**Crystals that contain silicon: effective hole mass and band gap**

The following table gathers 15 crystals that contain silicon, together with their effective hole mass and band gap as calculated at the SCAN level in VASP 6.6.1. All calculations start from structures that were relaxed with PBE in a previous step. The mean atomic mass is included for comparison. It follows from the formula rather than from any calculation.

<table>
<tr><th>crystal</th><th>structure</th><th>hole mass (mₑ)</th><th>mean atomic mass (u)</th><th>band gap (eV)</th></tr>
<tr><td>SiCO4</td><td>I-4</td><td>3.617</td><td>17.3</td><td>7.509</td></tr>
<tr><td>Si4GeC5</td><td>R3m</td><td>0.490</td><td>24.5</td><td>1.534</td></tr>
<tr><td>HfSi2GeO8</td><td>P2/m</td><td>1.559</td><td>36.3</td><td>2.410</td></tr>
<tr><td>Hf2SiSnO8</td><td>Immm</td><td>1.629</td><td>52.6</td><td>2.519</td></tr>
<tr><td>TiSiO4</td><td>Cmmm</td><td>1.808</td><td>23.3</td><td>1.500</td></tr>
<tr><td>HfTi2Si3C6</td><td>P31m</td><td>1.253</td><td>35.9</td><td>1.361</td></tr>
<tr><td>ZnSiN2</td><td>Pna2_1</td><td>1.176</td><td>30.4</td><td>3.639</td></tr>
<tr><td>ZrSi2GeO8</td><td>P2/m</td><td>1.588</td><td>29.0</td><td>1.930</td></tr>
<tr><td>SiGeSn2O8</td><td>Cmm2</td><td>1.557</td><td>38.8</td><td>1.716</td></tr>
<tr><td>Hf2SiSnO8</td><td>I-4m2</td><td>3.663</td><td>52.6</td><td>3.824</td></tr>
<tr><td>HfSiO4</td><td>I4_1md</td><td>1.812</td><td>45.1</td><td>3.735</td></tr>
<tr><td>SiGeO4</td><td>I4_1md</td><td>1.310</td><td>27.5</td><td>3.295</td></tr>
<tr><td>Zr2HfSi3C6</td><td>P31m</td><td>0.429</td><td>43.1</td><td>1.169</td></tr>
<tr><td>Si3Ge</td><td>Cm</td><td>0.276</td><td>39.2</td><td>0.545</td></tr>
<tr><td>Si2N2O</td><td>Cmc2_1</td><td>2.362</td><td>20.0</td><td>5.376</td></tr>
</table>

Crystals with a larger band gap tend to have a larger effective hole mass as well. Not every pair follows the trend. Compare ZnSiN2 and TiSiO4: the band gap is 3.639 eV for ZnSiN2 and 1.500 eV for TiSiO4, while the effective hole mass is 1.176 mₑ and 1.808 mₑ, so here the effective hole mass is smaller for the crystal whose band gap is larger.